For this report I calculated the lattice parameter a and elastic constant C44 of 16 crystals of the CsCl type with LDA, using Quantum ESPRESSO 7.5, and the results are collected in the table. I added the mean atomic mass for comparison. It is taken from the formula and is not an output of the calculations.

```json
[
  {"crystal": "LiPb", "a (Å)": 3.45, "mean atomic mass (u)": 107.1, "C44 (GPa)": 17.91},
  {"crystal": "LaTl", "a (Å)": 3.88, "mean atomic mass (u)": 171.6, "C44 (GPa)": 30.12},
  {"crystal": "CaTl", "a (Å)": 3.75, "mean atomic mass (u)": 122.2, "C44 (GPa)": 36.47},
  {"crystal": "LaCd", "a (Å)": 3.82, "mean atomic mass (u)": 125.7, "C44 (GPa)": 37.16},
  {"crystal": "LaIn", "a (Å)": 3.85, "mean atomic mass (u)": 126.9, "C44 (GPa)": 41.45},
  {"crystal": "ScAg", "a (Å)": 3.33, "mean atomic mass (u)": 76.4, "C44 (GPa)": 50.68},
  {"crystal": "ScPt", "a (Å)": 3.23, "mean atomic mass (u)": 120.0, "C44 (GPa)": 60.52},
  {"crystal": "MgAu", "a (Å)": 3.22, "mean atomic mass (u)": 110.6, "C44 (GPa)": 63.03},
  {"crystal": "VFe", "a (Å)": 2.81, "mean atomic mass (u)": 53.4, "C44 (GPa)": 73.93},
  {"crystal": "TiFe", "a (Å)": 2.89, "mean atomic mass (u)": 51.9, "C44 (GPa)": 76.09},
  {"crystal": "TiRe", "a (Å)": 3.06, "mean atomic mass (u)": 117.0, "C44 (GPa)": 80.81},
  {"crystal": "AlPd", "a (Å)": 3.02, "mean atomic mass (u)": 66.7, "C44 (GPa)": 92.41},
  {"crystal": "FeSi", "a (Å)": 2.71, "mean atomic mass (u)": 42.0, "C44 (GPa)": 114.78},
  {"crystal": "AlRh", "a (Å)": 2.95, "mean atomic mass (u)": 64.9, "C44 (GPa)": 123.95},
  {"crystal": "AlIr", "a (Å)": 2.97, "mean atomic mass (u)": 109.6, "C44 (GPa)": 141.02},
  {"crystal": "AlRu", "a (Å)": 2.95, "mean atomic mass (u)": 64.0, "C44 (GPa)": 141.81}
]
```

- The elastic constant C44 and the lattice parameter a mostly move in opposite directions: when the elastic constant C44 is higher, the lattice parameter a is usually smaller.
- I noticed at least one case that does not fit. With 141.02 GPa, the elastic constant C44 of AlIr is higher than the 73.93 GPa of VFe, but the lattice parameter a of AlIr is larger, at 2.97 Å against 2.81 Å.
- A further exception in my data is LaIn compared with LiPb. Although the elastic constant C44 of LaIn is higher (41.45 GPa, against 17.91 GPa for LiPb), its lattice parameter a is larger, at 3.85 Å compared with 3.45 Å.
- The 4 crystals that contain aluminium have a mean elastic constant C44 of 124.80 GPa, while the others have a mean of 56.91 GPa.